## Table of lattice parameter a and density: crystals of space group R3m that contain arsenic

Below are calculated values of the lattice parameter a and density for 10 crystals of space group R3m that contain arsenic. The method throughout was WC, run in SIESTA 5.4.2. The mean atomic mass is not a calculated result. It follows directly from the formula.

```
crystal      a (Å)  density (g/cm³)  mean atomic mass (u)
B5Sb4As      3.667             5.87                  61.6
GaIn6SbAs6   4.336             5.48                  95.0
GaIn3As4     4.261             5.41                  89.2
InBAsP       3.147             5.31                  57.9
Ga2In3As3P2  4.154             5.03                  77.1
GaInAsP      4.110             4.91                  72.6
GaBAsP       3.606             4.53                  46.6
GaAl3As4     4.038             4.02                  56.3
AlGaAsP      3.958             3.84                  50.7
Al4GaAsP4    3.914             2.95                  37.6
```

There is a general tendency in the table for a larger lattice parameter a to go with a higher mean atomic mass, although it does not hold for every pair. Al4GaAsP4 goes against this: its lattice parameter a is larger than that of InBAsP (3.914 Å against 3.147 Å), yet its mean atomic mass is lower (37.6 u against 57.9 u).

For lattice parameter a, the extremes are GaIn6SbAs6 at 4.336 Å and InBAsP at 3.147 Å, the former being the largest and the latter the smallest in the set. Taking only the 3 crystals that contain boron gives a mean lattice parameter a of 3.473 Å. The rest of the table gives 4.110 Å.